Each row holds one of 8 crystals of four elements. The columns give the effective hole mass, minimum direct gap and effective electron mass, calculated with TASK in GPAW 26.7.0. The structures used here come from an earlier relaxation with r2SCAN.

| crystal | structure | hole mass (mₑ) | minimum direct gap (eV) | electron mass (mₑ) |
|---|---|---|---|---|
| Ga2CdGeAs4 | I-42m | 0.16 | 0.93 | 0.056 |
| Al2GaInSb4 | P-4m2 | 0.17 | 1.33 | 0.142 |
| CdHg2Se2S | Imm2 | 0.18 | 0.65 | 0.069 |
| Cd4TeSe2S | Cm | 0.36 | 1.76 | 0.154 |
| GaCuSiSe4 | I-4 | 0.58 | 2.42 | 0.346 |
| MgAg2SnS4 | I-42m | 0.64 | 1.67 | 0.315 |
| LiScAg2Cl6 | Fm-3m | 1.39 | 3.85 | 0.486 |
| Ca2H3NO6 | P-62m | 4.31 | 4.42 | 2.566 |

The largest minimum direct gap in the table belongs to Ca2H3NO6, at 4.42 eV. The smallest belongs to CdHg2Se2S, at 0.65 eV. In most cases, the crystal with the larger effective electron mass also has the larger minimum direct gap. Some pairs break this pattern. CdHg2Se2S and Ga2CdGeAs4 go against this tendency. CdHg2Se2S has the larger effective electron mass of the two (0.069 mₑ against 0.056 mₑ). Yet its minimum direct gap is smaller (0.65 eV against 0.93 eV). The mean minimum direct gap is 1.11 eV for the 3 crystals that contain cadmium. It is 2.74 eV for the remaining crystals. Whether all of these crystals can be produced is not settled by these calculations. Some are known only as computed structures.